This table holds calculated minimum optical phonon frequency and bulk modulus for 18 crystals that contain oxygen. The method was rigid-ion Morse, run in LAMMPS.

\begin{tabular}{lrrr}
\hline
crystal & structure & min. optical phonon at Γ (cm⁻¹) & bulk modulus (GPa) \\
\hline
Mg2SiGeO6 & C2/m & 141 & 203 \\
ZrSiGe2O8 & Cmm2 & 75 & 283 \\
Mg2GeO4 & P-3m1 & 48 & 108 \\
CaZn5O6 & P31m & 110 & 133 \\
BaSrZr2O6 & Fm-3m & -68 & 181 \\
Ba2SrTi3O9 & Cmmm & 91 & 164 \\
Sr3Ti2SnO9 & P-3m1 & 116 & 164 \\
CaZnFe4O8 & R3m & 149 & 181 \\
SiGeSn2O8 & Cmmm & 54 & 254 \\
Ba2SnO4 & I4/mmm & 87 & 101 \\
Sr2TiGeO6 & Fm-3m & 149 & 184 \\
MgCoO2 & Pmc2\_1 & 96 & 117 \\
ZrTi3O8 & Cmmm & 201 & 234 \\
ZrGeO4 & P2\_12\_12 & 96 & 258 \\
Nd2TiZnO6 & P4/mmm & 49 & 150 \\
ZrGeO4 & Cmmm & 138 & 275 \\
Ba2GeSnO6 & P4/mmm & 36 & 167 \\
CaZn3O4 & P-43m & 154 & 124 \\
\hline
\end{tabular}

There is no clear link between minimum optical phonon frequency and bulk modulus in this table. The highest minimum optical phonon frequency belongs to ZrTi3O8, with 201 cm⁻¹. The lowest minimum optical phonon frequency belongs to BaSrZr2O6, with −68 cm⁻¹. A word on the signs. The table lists imaginary frequencies as negative numbers. Any such value shows that this form of the structure is not stable.